### Table of electron affinity and band gap for films with (110) faces

Below are 16 films with (110) faces with their electron affinity and band gap. Each value was calculated in GPAW with PBEsol+D3(BJ). Before these calculations, all structures had been relaxed with PBE.

\begin{tabular}{lrrrr}
\hline
crystal & crystal structure & film & electron affinity (eV) & band gap (eV) \\
\hline
Hg3TeS2(110) & – & 7 Å, S at the surface & 5.267 & 0.356 \\
GaP(110) & zinc blende & 5.8 Å & 4.957 & 0.475 \\
BAs(110) & zinc blende & 20.4 Å & 4.849 & 0.252 \\
InCuSe2(110) & I-42d & 8.3 Å & 4.493 & 0.573 \\
Cd5Te3Se2(110) & – & 12 Å, Se at the surface & 4.487 & 0.989 \\
GaAgSe2(110) & I-42d & 8.6 Å & 4.435 & 1.270 \\
GaN(110) & zinc blende & 11.3 Å & 4.405 & 1.443 \\
SiS2(110) & I-42d & 10.0 Å & 4.333 & 2.419 \\
CdTe(110) & – & 12 Å, Te at the surface & 4.076 & 1.233 \\
ZnSe(110) & zinc blende & 6.1 Å & 3.821 & 1.934 \\
LiCdAs(110) & half-Heusler & 8.9 Å & 3.767 & 0.481 \\
Sn(110) & diamond & 4.7 Å, H-capped & 3.520 & 1.304 \\
ZnBeSe2(110) & I-42d & 9.7 Å & 3.316 & 2.558 \\
BaCaCl4(110) & – & 10 Å, Ca at the surface & 2.222 & 4.343 \\
BaSrCl4(110) & – & 10 Å, Sr at the surface & 1.870 & 4.530 \\
BaCl2(110) & – & 10 Å, Ba at the surface & 1.464 & 4.783 \\
\hline
\end{tabular}

Hg3TeS2(110) has the largest electron affinity in the table, 5.267 eV. BaCl2(110) has the smallest electron affinity, 1.464 eV. As a rule of thumb, a larger band gap comes with a smaller electron affinity in this table. Some crystals do not follow it. GaAgSe2(110) is an exception. Its band gap is larger than that of LiCdAs(110) (1.270 eV against 0.481 eV). Yet its electron affinity is larger: 4.435 eV against 3.767 eV. Of the crystals listed, 3 contain barium. On average their electron affinity is 1.852 eV. The other crystals average 4.287 eV.